The table lists the density of states near the Fermi level and volume per atom of 7 crystals of space group F-43m that contain aluminium, as calculated with MS-B86bl in VASP.

\begin{tabular}{lrr}
\hline
crystal & DOS within 0.2 eV of the Fermi level (states/eV per atom) & volume per atom (Å³) \\
\hline
ZrHfAl4 & 0.3 & 17.53 \\
HfTiAl4 & 0.4 & 16.74 \\
TiAlCuPt & 0.4 & 14.32 \\
HfTaAl4 & 0.5 & 16.45 \\
TiAlNiCu & 0.5 & 13.01 \\
TiAlCuRh & 0.7 & 13.92 \\
TiAlCuIr & 0.8 & 13.96 \\
\hline
\end{tabular}

The largest volume per atom in the table is found for ZrHfAl4 (17.53 Å³), the smallest for TiAlNiCu (13.01 Å³). Where the density of states near the Fermi level is higher, the volume per atom is usually smaller. Not all crystals follow this pattern. For TiAlCuIr, the density of states near the Fermi level is 0.8 states/eV per atom and thus higher than the 0.5 states/eV per atom of TiAlNiCu, while the volume per atom of TiAlCuIr (13.96 Å³) is larger than that of TiAlNiCu (13.01 Å³). The 4 crystals that contain copper have a mean volume per atom of 13.80 Å³, against 16.91 Å³ for the remaining crystals.